**Calculated minimum direct gap and bulk modulus of crystals of two elements**

The table lists the minimum direct gap and bulk modulus of 18 crystals of two elements. All values were calculated with r2SCAN in the unnamed plane-wave code.

```
crystal             minimum direct gap (eV)  bulk modulus (GPa)
FeSe2 (Pnnm)                            1.3              125.07
La2O3 (P-4m2)                           2.5               95.44
GaSb (zinc blende)                      0.4               53.37
IrSb3 (Im-3)                            0.4              108.26
HfO2 (Pca2_1)                           5.2              223.07
TlI (rock salt)                         2.5               16.07
Ga2O3 (R-3c)                            3.8              234.90
ZnS (R3m)                               2.7               78.38
SnO2 (fluorite)                         2.3              227.84
RuAs2 (Pnnm)                            0.9              163.12
SiGe (wurtzite)                         0.8               84.37
CdS (rock salt)                         2.4               82.45
BaCl2 (P-62m)                           5.1               36.81
CuCl (zinc blende)                      1.0               56.91
SnO2 (P4_2/mnm)                         1.8              207.27
ZrC (zinc blende)                       0.7              152.30
CdO (wurtzite)                          0.2              100.00
CdTe (wurtzite)                         1.2               40.12
```

No clear trend links the bulk modulus to the minimum direct gap in these crystals. The minimum direct gap ranges from 0.2 eV for CdO to 5.2 eV for HfO2.